Each row of the table is one of 7 crystals that contain nitrogen, and the columns give the elastic constant C13, Young's modulus and bulk modulus. These values were obtained by calculation with PET-MAD-S 1.6 in UPET 0.3.1.

```json
[
  {"crystal": "TaV2N3 (R32)", "C13 (GPa)": 89.8, "Young's modulus (GPa)": 575, "bulk modulus (GPa)": 297.7},
  {"crystal": "Si4GeSnN8 (R3m)", "C13 (GPa)": 88.8, "Young's modulus (GPa)": 495, "bulk modulus (GPa)": 260.3},
  {"crystal": "HfNb5N6 (P-6m2)", "C13 (GPa)": 83.7, "Young's modulus (GPa)": 436, "bulk modulus (GPa)": 248.3},
  {"crystal": "GaIn2N3 (I-4m2)", "C13 (GPa)": 126.4, "Young's modulus (GPa)": 180, "bulk modulus (GPa)": 152.1},
  {"crystal": "Al7P3N4 (R3m)", "C13 (GPa)": 85.3, "Young's modulus (GPa)": 173, "bulk modulus (GPa)": 131.4},
  {"crystal": "In5AsN4 (R3m)", "C13 (GPa)": 69.0, "Young's modulus (GPa)": 103, "bulk modulus (GPa)": 109.9},
  {"crystal": "InBSbN (R3m)", "C13 (GPa)": 35.4, "Young's modulus (GPa)": 94, "bulk modulus (GPa)": 88.4}
]
```

The highest elastic constant C13 belongs to GaIn2N3 (126.4 GPa), the lowest to InBSbN (35.4 GPa). A crystal with a higher elastic constant C13 will, more often than not, also have a higher Young's modulus. GaIn2N3 and Si4GeSnN8 run against this tendency. GaIn2N3 has the higher elastic constant C13 of the two (126.4 GPa and 88.8 GPa), while its Young's modulus is lower (180 GPa and 495 GPa).